# Table of distance to the site's neighbours and change in volume per atom: point defects in crystals that contain niobium

Here are the distance to the site's neighbours and change in volume per atom of 10 point defects in crystals that contain niobium. None of these values is taken from experiment: each comes from my own PET-OMat-S calculation in UPET.

| crystal | crystal structure | defect | mean distance to neighbours (Å) | change in volume (%) |
|---|---|---|---|---|
| Li2NbBiO6 | R-3 | 8.33% P | 1.990 | 19.5 |
| Ta2Nb2CN3 | Cm | 12.5% Bi | 2.418 | 2.8 |
| NbP | I4_1md | 25% Se | 2.604 | 2.6 |
| Nb4WCN4 | P3m1 | S-doped, cell of 40 atoms | 2.366 | 2.2 |
| ZrTi2NbSi4 | Pm | 25% Ge | 2.671 | 2.1 |
| Ti5NbN6 | P-3m1 | Zr-doped, cell of 48 atoms | 2.239 | 0.5 |
| HfNbGa4 | Pmmm | Ta-doped, cell of 36 atoms | 2.963 | 0.0 |
| Hf2TiNbN4 | P2/m | Ta-doped, cell of 32 atoms | 2.204 | -0.5 |
| Ta2NbC2 | R-3m | V-doped, cell of 35 atoms | 2.076 | -0.8 |
| Nb3Sn | Pm-3n | Ge-doped, cell of 32 atoms | 2.898 | -1.1 |

I looked for a connection between the change in volume per atom and the distance to the site's neighbours but see none that is clear. The distance to the site's neighbours is largest for Ta-doped HfNbGa4, with 2.963 Å, and smallest for Li2NbBiO6 with 8.33% P, with 1.990 Å.